Distance to the site's neighbours and change in volume per atom of point defects in crystals that contain tin

The calculations used PET-OMat-S in UPET 0.3.1 and cover 17 point defects in crystals that contain tin. For each, the table gives the distance to the site's neighbours and change in volume per atom.

```
crystal,crystal structure,defect,mean distance to neighbours (Å),change in volume (%)
VCo2Sn,Heusler,"Ta-doped, cell of 32 atoms",2.6188,1.16
Cu3Sn,Pmmn,12.5% Bi,2.8770,1.71
TiSn3S8,R-3m,"Br-doped, cell of 24 atoms",2.8800,2.40
Ta3Nb3Sn2,Pmm2,8.33% Zr,3.1249,0.62
Ge3Sn3N8,C2,8.33% Al,1.8822,-0.03
Mg2InSn,Cmmm,6.25% Pb,3.3302,2.07
SiGeSnN4,P2_1/m,"Ga-doped, cell of 28 atoms",1.9340,-2.02
Ge3SnTe3Se,Pm,"Cu-doped, cell of 32 atoms",2.9969,-1.13
Sn5Se7,C2/m,10% Bi,2.8234,-0.12
SiSn,R-3m,7.14% Al,2.5760,-1.92
SiSn9,R3m,3.7% Al,2.6534,-1.57
AgSnSe2,R-3m,"In-doped, cell of 28 atoms",2.8465,-0.40
GeSn3Te4,Cm,"6.25% As, +1.2% biaxial strain in the (10-10) plane",2.9852,-1.61
GeSnSb2,R3m,12.5% Se,2.7833,-0.10
Zr10AlGaSn6,P-31m,10% Hf,3.0387,-0.24
Cu2ZnSnS4,I-4,"Au-doped, cell of 32 atoms",2.4929,1.72
CoCu2AuSn4,P3m1,6.25% In,2.7483,0.10
```

The data give no clear sign that the distance to the site's neighbours depends on the change in volume per atom.